# Calculated net spin moments per atom of crystals that contain vanadium

Listed are 18 crystals that contain vanadium together with their net spin moments per atom. The numbers come from calculations with HSEsol, run in the unnamed code. The crystal structures were relaxed beforehand with PBE+D3(BJ), a different method from the one used for the values here. No calculation is behind the mean atomic mass. It is fixed by the composition given in the formula.

| crystal | mean atomic mass (u) | net moment per atom (μB) |
|---|---|---|
| LiV2O5 (Pmmn) | 23.6 | 0.12 |
| ZrVS4 (P2/m) | 45.1 | 0.17 |
| VMoS4 (P-6m2) | 45.9 | 0.17 |
| VMo2SnS8 (P-6m2) | 51.5 | 0.09 |
| V2TeS3 (P3m1) | 54.3 | 0.37 |
| VReMo2S8 (P-6m2) | 57.1 | 0.13 |
| HfVS4 (P2/m) | 59.6 | 0.17 |
| VWS4 (P-6m2) | 60.5 | 0.16 |
| VSn2Se2S4 (P3m1) | 63.8 | 0.11 |
| VSe2 (CdI2 type) | 69.6 | 0.00 |
| Nb3VSe8 (P3m1) | 80.1 | 0.31 |
| VBiP2Br2 (Pm) | 80.3 | 0.13 |
| VSnSe4 (P-3m1) | 80.9 | 0.17 |
| VSnSe4 (P2/m) | 80.9 | 0.00 |
| VReTe2S2 (P-6m2) | 92.7 | 0.25 |
| Ta3VSe8 (P3m1) | 102.1 | 0.23 |
| VW3Se8 (P3m1) | 102.9 | 0.08 |
| VSnTe4 (P2/m) | 113.3 | 0.00 |

Among these crystals, 5 contain tin. Their mean net spin moment per atom is 0.07 μB, while the rest have a mean net spin moment per atom of 0.18 μB. There is no clear trend linking the net spin moment per atom to the mean atomic mass in this set.